### Minimum direct gap and mean nearest-neighbour distance of crystals of two elements

The table below gives minimum direct gap and mean nearest-neighbour distance for 8 crystals of two elements, calculated with GAM using VASP 6.6.1. The column with the mean atomic mass was not calculated. It is simply worked out from the chemical formula.

| crystal | structure | minimum direct gap (eV) | mean nearest-neighbour distance (Å) | mean atomic mass (u) |
|---|---|---|---|---|
| Sc2O3 | C2/m | 3.930 | 2.0473 | 27.6 |
| YP5 | P2_1/m | 1.101 | 2.2706 | 40.6 |
| SiO2 | P3_221 | 6.073 | 1.6096 | 20.0 |
| MgO2 | Pa-3 | 4.258 | 1.6903 | 18.8 |
| GeO2 | I-42d | 3.904 | 1.7549 | 34.9 |
| SnO2 | I-42d | 2.342 | 1.9644 | 50.2 |
| SbO2 | C2/c | 2.207 | 2.0045 | 51.3 |
| BeTe | zinc blende | 3.237 | 2.4842 | 68.3 |

Across the table, a larger minimum direct gap tends to go with a lower mean atomic mass. BeTe and YP5 are an example where the tendency fails: the minimum direct gap of BeTe is larger (3.237 eV against 1.101 eV), and still its mean atomic mass, 68.3 u, is higher than the 40.6 u found for YP5. Of the crystals listed, SiO2 has the largest minimum direct gap (6.073 eV) and YP5 the smallest (1.101 eV).